Each of the 6 films that contain cobalt in the table was calculated with HSE06 in the unnamed code, and the columns give the resulting density of states near the Fermi level and net spin moment per atom. Before these calculations, all structures had been relaxed with r2SCAN.

\begin{tabular}{lrrrr}
\hline
crystal & crystal structure & film & DOS within 0.2 eV of the Fermi level (states/eV per atom) & net moment per atom (μB) \\
\hline
Ta5CoMo4(110) & P4/mmm & 6.8 Å & 0.66 & 0.16 \\
CoCuSn4(101) & P4/mmm & 3.6 Å & 0.46 & 0.34 \\
Al5CoRu4(110) & P4/mmm & 4.2 Å & 0.39 & 0.33 \\
CoPt3(111) & Cu3Au type & 4.4 Å & 0.35 & 0.86 \\
TaAlCo2(110) & Heusler & 6.2 Å & 0.31 & 0.50 \\
Fe2Co3Ge(10-10) & P-3m1 & 6.9 Å & 0.18 & 1.93 \\
\hline
\end{tabular}

- Where the net spin moment per atom is larger, the density of states near the Fermi level is usually lower.
- The tendency does not hold for CoCuSn4(101) and Al5CoRu4(110). With 0.34 μB against 0.33 μB, CoCuSn4(101) leads in net spin moment per atom, while its density of states near the Fermi level of 0.46 states/eV per atom is higher than the 0.39 states/eV per atom of Al5CoRu4(110).
- The net spin moment per atom ranges from 0.16 μB for Ta5CoMo4(110) to 1.93 μB for Fe2Co3Ge(10-10).